Here we report calculated Young's modulus and elastic constant C11 for 8 crystals of space group I-4m2. All values come from PET-MAD-S 1.6 calculations run in UPET.

```
crystal     Young's modulus (GPa)  C11 (GPa)
InSi2SbO8                   254.5     365.29
Si3Ge5Sn2                    90.8     118.98
Ga3SbAs2                     92.0     114.02
Al3SbAs2                     88.2     112.52
Zn5TeSe2S2                   79.2     111.82
In2CuSbS2                    55.3      97.97
In3SbAs2                     60.7      86.79
ZnCd2Se3                     52.5      81.83
```

Crystals with a higher Young's modulus mostly show a higher elastic constant C11 too, although not every pair need follow this. Compare Ga3SbAs2 and Si3Ge5Sn2. Ga3SbAs2 has the higher Young's modulus, 92.0 GPa against 90.8 GPa, yet the elastic constant C11 of Ga3SbAs2, at 114.02 GPa, is lower than the 118.98 GPa of Si3Ge5Sn2.

The calculations do not establish that every crystal in this set can be made. Some exist only on paper.